## Table of density and mean nearest-neighbour distance: crystals of three elements

The table below lists the density and mean nearest-neighbour distance of 9 crystals of three elements. I calculated all values with r2SCAN in VASP 6.6.1.

| crystal | density (g/cm³) | mean nearest-neighbour distance (Å) |
|---|---|---|
| TaW3Mo2 (Amm2) | 15.819 | 2.74 |
| In6As5N (P3m1) | 5.681 | 2.52 |
| TiIrSi2 (Pmc2_1) | 8.697 | 2.39 |
| ZrVSi4 (F222) | 4.818 | 2.55 |
| Pt7IrSi8 (Pm) | 12.373 | 2.41 |
| Ga4AsP3 (P-43m) | 4.452 | 2.38 |
| ZrTa2N3 (P-3m1) | 12.358 | 2.21 |
| MnAlCo2 (Pm-3m) | 7.202 | 2.46 |
| Li7VAs4 (C2/c) | 3.108 | 2.48 |

Knowing the density of a crystal in this table tells me little about its mean nearest-neighbour distance.